# Calculated electron affinity, ionisation energy and minimum direct gap for films with (11-20) faces

In this example, VASP 6.6.1 and r2SCAN+rVV10 were used to calculate the electron affinity, ionisation energy and minimum direct gap for 9 films with (11-20) faces, and the results are collected in the table below. These calculations start from structures that had already been relaxed with PBE.

```
crystal            crystal structure             film  electron affinity (eV)  ionisation energy (eV)  minimum direct gap (eV)
Cd2SeS(11-20)                    R3m            8.6 Å                    4.28                    6.15                     1.86
GaAlN2(11-20)                   P3m1            6.3 Å                    3.56                    6.10                     2.54
AlGa2N3(11-20)                  P3m1            4.8 Å                    4.09                    5.66                     1.65
GaAlSb2(11-20)                  P3m1            6.6 Å                    4.58                    5.22                     1.11
Al3GaSb3As(11-20)                R3m            6.5 Å                    4.87                    5.17                     0.39
Ge3Sn(11-20)                     R3m  4.2 Å, H-capped                    3.31                    5.12                     2.16
AlGaAsN(11-20)                   R3m            7.1 Å                    4.03                    5.09                     1.07
Ca3Se2S(11-20)                 P-6m2           10.2 Å                    2.33                    4.85                     2.67
MgZrN2(11-20)                   R-3m            8.0 Å                    2.83                    3.93                     1.13
```

One trend stands out: when the minimum direct gap is larger, the electron affinity is in most cases smaller. Exceptions do occur, such as Cd2SeS(11-20) compared with AlGaAsN(11-20). With 1.86 eV against 1.07 eV, Cd2SeS(11-20) has the larger minimum direct gap, but its electron affinity (4.28 eV) is larger than that of AlGaAsN(11-20) (4.03 eV). Compare GaAlSb2(11-20) and MgZrN2(11-20): their minimum direct gap is nearly the same (1.11 eV and 1.13 eV), but their electron affinity differs clearly (4.58 eV and 2.83 eV).